Listed: layer spacing and mean nearest-neighbour distance of 9 sheets that contain vanadium, computed with PBE+D3(BJ) in GPAW.

```
crystal        form  layer spacing (Å)  mean nearest-neighbour distance (Å)
V2O5       2 layers               4.51                                1.699
VSbC2      3 layers               6.91                                1.999
VBiC2      3 layers               6.85                                2.023
VWS4       2 layers               5.92                                2.362
TiVS4      2 layers               5.59                                2.365
VSnS4      2 layers               5.51                                2.397
VReTeS3    2 layers               6.30                                2.405
VPBr       3 layers               5.79                                2.429
Zr2HfVSe8  2 layers               6.01                                2.593
```

At 6.91 Å, the layer spacing of VSbC2 is the largest in the table. The smallest is that of V2O5, at 4.51 Å. The layer spacing and the mean nearest-neighbour distance vary independently of each other in this set, as far as can be seen.